Values of band gap and volume per atom for crystals that contain phosphorus

The following 13 crystals that contain phosphorus are shown with band gap and volume per atom. The calculations used r2SCAN and were run in VASP.

```
crystal	structure	band gap (eV)	volume per atom (Å³)
MgSnSbP	I2_12_12_1	0.8	29.393
AlIn3As2P2	Amm2	1.0	25.599
Ru4GeP	P4mm	0.0	14.099
AlGaIn3P5	Imm2	1.6	23.442
MgGeP2	P-4m2	0.6	21.891
InBSbP	R3m	0.7	21.924
BaCdPF	P4/nmm	1.4	22.495
AlGa3InAs3P2	Cm	1.4	22.770
In2AsP	Imma	0.0	21.908
In2PN	P-3m1	0.0	16.779
HgP4	P2_1/c	0.8	21.690
Y3InP3N	P4/mmm	0.0	20.829
Ta2NbP3	P-6	0.0	17.916
```

The volume per atom and the band gap tend to go together. A larger volume per atom usually comes with a larger band gap. An exception is MgSnSbP. It has a larger volume per atom than BaCdPF (29.393 Å³ and 22.495 Å³), yet a smaller band gap (0.8 eV and 1.4 eV). In2AsP against HgP4 is a further exception. For In2AsP the volume per atom is 21.908 Å³, for HgP4 it is 21.690 Å³, so In2AsP has the larger volume per atom. The band gap of In2AsP is 0.0 eV, which is smaller than 0.8 eV. These calculations do not tell whether each crystal can be made. Some of them exist only on paper.